**Computed outward shift of the neighbours, defect formation energy and maximum shift of a host atom in indium vacancies**

The table below lists the outward shift of the neighbours, defect formation energy and maximum shift of a host atom of 8 indium vacancies, which I calculated with PET-MAD-S 1.6 in UPET.

```
crystal   crystal structure                                                                defect  mean outward shift of neighbours (Å)  defect formation energy (eV)  max. shift of a host atom (Å)
Hf2InC             P6_3/mmc                                          In vacancy, cell of 31 atoms                                -0.008                          2.57                          0.039
LaIn3            Cu3Au type                                          In vacancy, cell of 31 atoms                                -0.023                          0.50                          0.037
In2Ag9Au             P4/mmm                                          In vacancy, cell of 23 atoms                                -0.045                          1.07                          0.073
Ta6In5             P6_3/mmc                  In vacancy (next to 2 In and 6 Ta), cell of 43 atoms                                -0.045                          1.74                          0.192
LiInAg2             Heusler                                          In vacancy, cell of 31 atoms                                -0.190                          1.49                          0.190
In6As5P                  Cm                            In vacancy (site 3 of 6), cell of 35 atoms                                -0.289                          3.92                          0.305
InAs               wurtzite  In vacancy, −3% biaxial strain in the (0001) plane, cell of 35 atoms                                -0.294                          3.72                          0.308
Al2InSb3              I-4m2                                          In vacancy, cell of 29 atoms                                -0.410                          2.61                          0.450
```

As a rough rule, the larger the maximum shift of a host atom, the higher the defect formation energy, with some exceptions. Not every pair fits. For the In vacancy in LiInAg2 and the In vacancy in Hf2InC the maximum shift of a host atom is 0.190 Å and 0.039 Å, the defect formation energy 1.49 eV and 2.57 eV, so the In vacancy in LiInAg2 has the lower defect formation energy in spite of its larger maximum shift of a host atom. The In vacancy in Al2InSb3 and the In vacancy in In6As5P break the tendency too. I get a larger maximum shift of a host atom for the In vacancy in Al2InSb3 (0.450 Å, compared with 0.305 Å for the In vacancy in In6As5P), but the defect formation energy of the In vacancy in Al2InSb3 is lower, at 2.61 eV compared with 3.92 eV. At one end of the range in defect formation energy stands the In vacancy in In6As5P with 3.92 eV, at the other the In vacancy in LaIn3 with 0.50 eV.

Every defect considered is neutral, and I measure its energy against the pure elements as the source and sink of atoms.